The table below lists the elastic constant C13, elastic constant C33, density and elastic constant C12 of 9 crystals of space group P3m1 that contain nitrogen, all calculated with SevenNet-l3i5 in SevenNet 0.13.0.

\begin{tabular}{lrrrr}
\hline
crystal & C13 (GPa) & C33 (GPa) & density (g/cm³) & C12 (GPa) \\
\hline
InBN2 & 123.76 & 491.1 & 5.899 & 326.1 \\
TiV4CN4 & 132.98 & 829.5 & 5.934 & 264.1 \\
Cr2WMoN4 & 197.07 & 749.5 & 9.762 & 246.5 \\
ZrTi2Nb3N6 & 228.32 & 374.5 & 7.062 & 191.8 \\
TiMoN & 213.36 & 472.5 & 7.250 & 184.6 \\
Zr2HfCN2 & 159.27 & 382.7 & 8.955 & 168.8 \\
AlGaIn2N4 & 82.89 & 279.5 & 5.840 & 108.5 \\
ScIn3N4 & 84.58 & 176.9 & 5.896 & 104.3 \\
EuSiN2 & 33.77 & 159.6 & 6.146 & 66.7 \\
\hline
\end{tabular}

Of the crystals in the table, Cr2WMoN4 has the highest density, 9.762 g/cm³, and AlGaIn2N4 has the lowest, 5.840 g/cm³. Compare the density with the elastic constant C13: where one is higher, the other is usually higher too. A counterexample is found in Cr2WMoN4 and ZrTi2Nb3N6: 9.762 g/cm³ against 7.062 g/cm³ in density, so Cr2WMoN4 has the higher density, but 197.07 GPa against 228.32 GPa in elastic constant C13, so its elastic constant C13 is lower. Averaged over the 3 crystals that contain indium, the density is 5.878 g/cm³. For the remaining crystals the average is 7.518 g/cm³.